**Mean nearest-neighbour distance, minimum direct gap and density of crystals of space group I-43m**

Below are 6 crystals of space group I-43m. The mean nearest-neighbour distance, minimum direct gap and density shown for them are HSE06 results from VASP 6.6.1. The mean atomic mass is the exception among the columns. It follows from the formula alone.

| crystal | mean nearest-neighbour distance (Å) | minimum direct gap (eV) | density (g/cm³) | mean atomic mass (u) |
|---|---|---|---|---|
| Li3NbO4 | 1.97 | 5.7 | 4.01 | 22.2 |
| Li3TaO4 | 1.97 | 6.1 | 5.94 | 33.2 |
| Li3BiO4 | 2.00 | 2.9 | 5.99 | 36.7 |
| Na3PSe4 | 2.51 | 2.2 | 3.51 | 52.0 |
| Na3AsSe4 | 2.59 | 1.7 | 3.79 | 57.5 |
| Na3SbSe4 | 2.70 | 2.1 | 3.98 | 63.3 |

Put the mean nearest-neighbour distance next to the mean atomic mass. Where the mean nearest-neighbour distance is larger, the mean atomic mass is mostly higher as well. Look at Na3PSe4 2.51 Å, Na3AsSe4 2.59 Å, Na3SbSe4 2.70 Å. Only one element changes, going down a group. The mean nearest-neighbour distance grows at every step.